### Computed band gaps, crystals of three elements

For 11 crystals of three elements, the table shows band gaps. These are results of mBJ calculations run in VASP. Before these calculations, each structure was relaxed using PBEsol. The column of mean atomic mass needs no calculation, only the formula.

| crystal | structure | band gap (eV) | mean atomic mass (u) |
|---|---|---|---|
| Mg3ZnF8 | Immm | 8.570 | 24.2 |
| ZrSi2O6 | C222 | 6.497 | 27.0 |
| LiInO2 | R-3m | 4.246 | 38.4 |
| SiGe5N8 | Pm | 3.770 | 35.9 |
| MgCdS2 | Cm | 3.555 | 50.2 |
| MgZnSe2 | P-4m2 | 3.285 | 61.9 |
| Al4As3P | Amm2 | 2.043 | 45.5 |
| TlAgI2 | I4/mcm | 1.993 | 141.5 |
| Zn3HgTe4 | Amm2 | 1.438 | 113.4 |
| ZnGeAs2 | I-42d | 1.125 | 72.0 |
| CdHg2S3 | P3m1 | 1.118 | 101.6 |

At the top of the range in band gap stands Mg3ZnF8, with 8.570 eV. At the bottom stands CdHg2S3, with 1.118 eV. A higher mean atomic mass tends to go with a smaller band gap, though not in every case. TlAgI2 goes against this. Its mean atomic mass is higher than that of ZnGeAs2 (141.5 u against 72.0 u), yet its band gap is larger (1.993 eV against 1.125 eV). Taking the 3 crystals that contain magnesium, the band gap averages 5.137 eV, against 2.779 eV for the remainder.